**Ionisation energy and surface energy across a set of films that contain zinc**

We take 14 films that contain zinc and compare their ionisation energy and surface energy, calculated with r2SCAN+D3(BJ) using the unnamed code.

| crystal | crystal structure | film | ionisation energy (eV) | surface energy (J/m²) |
|---|---|---|---|---|
| Zn4CdTe4Se(100) | Imm2 | 4.3 Å | 5.7 | 0.4 |
| ZnCN2(110) | I-42d | 12.4 Å | 6.3 | 0.5 |
| ZnCd2Se2S(100) | I-4m2 | 8.4 Å | 6.0 | 0.5 |
| Zn2BeTeSe2(11-20) | P3m1 | 8.0 Å | 5.8 | 0.6 |
| ZnP2(100) | Pna2_1 | 4.6 Å | 5.2 | 0.8 |
| LiZnP(110) | half-Heusler | 18.3 Å | 4.2 | 0.9 |
| Zn2GeSnAs4(100) | I-4 | 8.6 Å | 5.1 | 1.1 |
| NaScZn4N4(100) | P2/m | 11.5 Å | 3.7 | 1.1 |
| ZnO(110) | P4_2/mnm | 17.6 Å | 6.1 | 1.3 |
| MgZn2N2(10-11) | P-3m1 | 10.2 Å | 3.8 | 1.4 |
| InGaZnO4(11-20) | R3m | 8.2 Å | 6.2 | 1.4 |
| Zn2SiO4(010) | Pbam | 4.7 Å | 5.2 | 1.5 |
| ZnGeO3(11-20) | R-3 | 7.5 Å | 7.5 | 1.5 |
| MgZnO2(010) | C2/m | 6.0 Å | 5.0 | 2.3 |

The highest ionisation energy belongs to ZnGeO3(11-20), at 7.5 eV, and the lowest ionisation energy to NaScZn4N4(100), at 3.7 eV. Sorting by surface energy does not put the ionisation energy in any recognisable order. The 3 crystals that contain nitrogen have a mean ionisation energy of 4.6 eV. For the others it is 5.6 eV.